## Films that contain titanium: ionisation energy and band gap

Each row is one of 8 films that contain titanium. The columns give ionisation energy and band gap. Every value was calculated with PBE, using GPAW.

| crystal | crystal structure | film | ionisation energy (eV) | band gap (eV) |
|---|---|---|---|---|
| TiBrCl(100) | P4/nmm | 9.2 Å | 3.638 | 0.279 |
| TiSiC2(11-20) | R3m | 9.6 Å | 4.225 | 0.766 |
| TiPdSi2(010) | Pmc2_1 | 4.8 Å | 4.683 | 0.235 |
| Sr2HfTiO6(100) | I4/m | 8.5 Å | 6.019 | 2.907 |
| ZrTiO4(001) | P2/c | 10.3 Å | 6.181 | 2.339 |
| Rb2TiCl6(111) | Fm-3m | 17.7 Å | 6.704 | 2.215 |
| TiO2(101) | rutile | 10.0 Å | 6.732 | 2.159 |
| HfTiO4(010) | P2_1/m | 7.3 Å | 7.360 | 3.463 |

For band gap, HfTiO4(010) leads with 3.463 eV. TiPdSi2(010) comes last with 0.235 eV. Sorting by ionisation energy roughly sorts by band gap too. The crystals with a higher ionisation energy mostly show a larger band gap. TiO2(101) and Sr2HfTiO6(100) form an exception. TiO2(101) has a higher ionisation energy (6.732 eV against 6.019 eV). Its band gap is smaller all the same (2.159 eV against 2.907 eV). A mean band gap of 2.717 eV holds for the 4 crystals that contain oxygen. The remaining ones average 0.874 eV.